For 12 crystals that contain titanium, the table lists formation energy, density of states near the Fermi level, mean nearest-neighbour distance and density as calculated at the PW91 level in VASP.

| crystal | formation energy (eV/atom) | DOS within 0.2 eV of the Fermi level (states/eV per atom) | mean nearest-neighbour distance (Å) | density (g/cm³) |
|---|---|---|---|---|
| TiTaSi2Ge2 (F222) | −0.365 | 0.3 | 2.5932 | 7.720 |
| Ti3W (P4/mmm) | 0.055 | 1.8 | 2.7544 | 8.107 |
| TiNbSi2Ge2 (F222) | −0.420 | 0.3 | 2.5966 | 6.134 |
| ZrTi3N4 (Pm-3m) | −1.725 | 0.4 | 2.1799 | 5.828 |
| TiMoC (I-4m2) | −0.444 | 0.6 | 2.0480 | 6.611 |
| Ti3Zn (Cu3Au type) | −0.114 | 1.1 | 2.8364 | 5.376 |
| HfTiRuN3 (P3m1) | −1.000 | 0.5 | 2.1634 | 9.816 |
| HfTi3Si2Ge2 (Pm) | −0.646 | 0.3 | 2.5684 | 6.687 |
| TiAg (P-3m1) | 0.036 | 0.9 | 2.8396 | 7.339 |
| TiSi2 (fluorite) | 0.151 | 1.1 | 2.5770 | 3.278 |
| TiWC (I-4m2) | −0.412 | 0.6 | 2.0586 | 10.341 |
| Ti2SiGe (Pmma) | −0.398 | 0.5 | 2.6082 | 4.629 |

At the top end of formation energy is TiSi2 with 0.151 eV/atom. At the bottom end is ZrTi3N4 with −1.725 eV/atom. On the whole, the density of states near the Fermi level rises with the formation energy, though not for every pair. TiTaSi2Ge2 goes against this. Its formation energy is higher than that of TiMoC (−0.365 eV/atom against −0.444 eV/atom), yet its density of states near the Fermi level is lower (0.3 states/eV per atom against 0.6 states/eV per atom).

These results say nothing about whether each crystal can actually be made. Some of them exist only on paper.